# Maximum atomic spin moment and lattice parameter a of crystals of space group I-4m2

This table holds calculated values for 8 crystals of space group I-4m2. It gives their maximum atomic spin moment and lattice parameter a. PBE in Quantum ESPRESSO 7.5 was used.

| crystal | max. spin moment of an atom (μB) | a (Å) |
|---|---|---|
| CaCoPdP2 | 1.16 | 4.010 |
| CaCoPdSb2 | 1.13 | 4.474 |
| MnS | 3.86 | 3.917 |
| CdCo2O3 | 2.41 | 3.349 |
| ZrMnOsW | 1.18 | 4.464 |
| NbMnO4 | 3.30 | 3.928 |
| MnMoN | 2.26 | 4.160 |
| CaCoPdAs2 | 1.30 | 4.169 |

The maximum atomic spin moment ranges from 1.13 μB for CaCoPdSb2 to 3.86 μB for MnS. Crystals with a larger lattice parameter a mostly have a smaller maximum atomic spin moment. The tendency does not hold for CaCoPdAs2 and CaCoPdP2. The lattice parameter a of CaCoPdAs2 is larger (4.169 Å, against 4.010 Å for CaCoPdP2). Its maximum atomic spin moment is larger (1.30 μB, against 1.16 μB). Consider CaCoPdP2 1.16 μB, CaCoPdAs2 1.30 μB, CaCoPdSb2 1.13 μB. One element goes down a group from each crystal to the next. The maximum atomic spin moment does not change in one direction. Among the crystals, 3 contain calcium. On average, their maximum atomic spin moment is 1.20 μB. The remaining crystals average 2.60 μB.